Below are the calculated gap between filled and empty levels and maximum atomic spin moment of 6 point defects in crystals that contain strontium. All values come from PBEsol calculations in FLEUR.

```
crystal     crystal structure                                                                defect  gap between filled and empty levels (eV)  max. spin moment of an atom (μB)
BaSr2O3                 P-3m1                                          Sr vacancy, cell of 23 atoms                                      0.00                              0.22
SrCaF4                   R-3m  In-doped, −1.5% biaxial strain in the (0001) plane, cell of 24 atoms                                      0.11                              0.39
SrF2                 fluorite                                      F interstitial, cell of 25 atoms                                      0.00                              0.44
SrTiO3       cubic perovskite                                                               16.7% N                                      0.00                              0.48
Sr2NCl                   R-3m     C-doped, +1% biaxial strain in the (0001) plane, cell of 28 atoms                                      0.16                              0.53
BaSrMgTeO6              F-43m                                                               16.7% N                                      0.00                              0.54
```

A plot of the maximum atomic spin moment against the gap between filled and empty levels would show no clear trend for this set. Of the crystals listed, BaSrMgTeO6 with 16.7% N has the largest maximum atomic spin moment (0.54 μB) and the Sr vacancy in BaSr2O3 the smallest (0.22 μB).